For 14 crystals of space group Cmmm I calculated the formation energy, mean nearest-neighbour distance and density with PBEsol, using VASP, and collected the results in the table below.

```
crystal   formation energy (eV/atom)  mean nearest-neighbour distance (Å)  density (g/cm³)
TaHg2                         0.2574                                2.876            16.66
Ta3NbC4                      -0.6662                                2.216            12.93
TiTa                          0.0584                                2.806            11.16
EuAg4Au                      -0.2380                                2.839            10.66
GdCo2Ni3                     -0.2069                                2.447             9.48
AlIn3Pd2                     -0.4330                                2.643             7.95
Cd6Te5Se                     -0.2777                                2.922             7.31
GeSn3O8                      -1.7525                                1.974             6.71
Ti2NbN3                      -1.7095                                2.108             6.55
NiSi                         -0.3859                                2.426             6.52
Sn3Se2S                      -0.4395                                2.919             5.92
GeTeSe4                       0.1381                                2.609             5.42
NbSnS4                       -0.5788                                2.455             4.34
TiSiS4                       -0.8440                                2.294             3.18
```

If you sort by mean nearest-neighbour distance, Cd6Te5Se comes out on top with 2.922 Å and GeSn3O8 at the bottom with 1.974 Å. Looking down the columns, crystals with a higher formation energy usually also show a larger mean nearest-neighbour distance. GdCo2Ni3 and Sn3Se2S go against the trend. The formation energy is higher for GdCo2Ni3 (-0.2069 eV/atom versus -0.4395 eV/atom), but the mean nearest-neighbour distance of GdCo2Ni3 (2.447 Å) is smaller than that of Sn3Se2S (2.919 Å).